Calculated band gaps of crystals of space group I-42d

For 10 crystals of space group I-42d, the band gaps were computed with PBE. The program used was Quantum ESPRESSO 7.5. The table summarises the results. The geometry of each crystal was fixed in advance by a relaxation with PBEsol. The mean atomic mass is included for comparison. It is fixed by the formula and is not a computed result.

| crystal | band gap (eV) | mean atomic mass (u) |
|---|---|---|
| Si2SnC | 0.00 | 46.7 |
| ZnSnAs2 | 0.00 | 83.5 |
| InCuSe2 | 0.00 | 84.1 |
| Si2GeC | 0.47 | 35.2 |
| GaCuS2 | 0.86 | 49.3 |
| ZnCdTe2 | 1.00 | 108.2 |
| ZnSiAs2 | 1.13 | 60.8 |
| GaInP2 | 1.19 | 61.6 |
| LiInTe2 | 1.54 | 94.2 |
| Hf2SiN4 | 1.57 | 63.0 |

For the crystals listed, band gap and mean atomic mass appear to be unrelated.